Below are density of states near the Fermi level, mean nearest-neighbour distance and surface energy for 10 films that contain rhodium. These are calculated values, obtained with PBEsol in VASP 6.6.1.

| crystal | crystal structure | film | DOS within 0.2 eV of the Fermi level (states/eV per atom) | mean nearest-neighbour distance (Å) | surface energy (J/m²) |
|---|---|---|---|---|---|
| PdRh(110) | P4/mmm | 9.6 Å | 1.8 | 2.650 | 2.31 |
| RhRu(11-20) | R-3m | 8.0 Å | 1.4 | 2.544 | 3.11 |
| RhIr3(100) | I4/mmm | 5.7 Å | 1.3 | 2.632 | 3.19 |
| RhMo(11-20) | WC type | 5.5 Å | 1.2 | 2.560 | 2.94 |
| MgRh(110) | CsCl type | 6.5 Å | 1.0 | 2.627 | 1.80 |
| NdRh2Si2(100) | I4/mmm | 4.0 Å | 0.8 | 2.450 | 2.02 |
| RhWS2O2(010) | Cmmm | 16.0 Å | 0.7 | 2.111 | 0.79 |
| Ga2RhRu(110) | Heusler | 8.5 Å | 0.6 | 2.547 | 1.93 |
| Al3Rh2Ir(001) | C2/m | 6.3 Å | 0.5 | 2.543 | 2.15 |
| RhB(10-10) | NiAs type | 11.6 Å | 0.2 | 2.082 | 2.75 |

A higher density of states near the Fermi level tends to go with a larger mean nearest-neighbour distance. This is a tendency, not a strict rule. The tendency does not hold for RhRu(11-20) and MgRh(110). Here RhRu(11-20) has the higher density of states near the Fermi level, 1.4 states/eV per atom against 1.0 states/eV per atom, but a smaller mean nearest-neighbour distance, 2.544 Å against 2.627 Å. PdRh(110) and RhB(10-10) mark the two ends of the mean nearest-neighbour distance range. The value is 2.650 Å for PdRh(110) and 2.082 Å for RhB(10-10).